## Crystals of space group R-3m: minimum direct gap, volume per atom and density

Using the unnamed code with r2SCAN, the minimum direct gap, volume per atom and density were calculated for 7 crystals of space group R-3m, and the results are collected in the table below.

```
crystal,minimum direct gap (eV),volume per atom (Å³),density (g/cm³)
Zn2Cd3O5,0.603,11.646,7.81
Pb4SeS3,0.678,27.332,7.62
SiGe5N8,2.714,9.611,6.21
LiAuCl2,1.943,19.373,5.89
Sc2AlInN4,2.522,10.920,5.47
Ba3P2O8,5.962,14.734,5.22
Mg6ZnO7,4.316,9.354,4.10
```

Crystals with a higher density mostly have a smaller minimum direct gap, although this is a tendency and not a strict rule. An exception is SiGe5N8: its density is higher than that of LiAuCl2 (6.21 g/cm³ against 5.89 g/cm³), yet its minimum direct gap is larger (2.714 eV against 1.943 eV).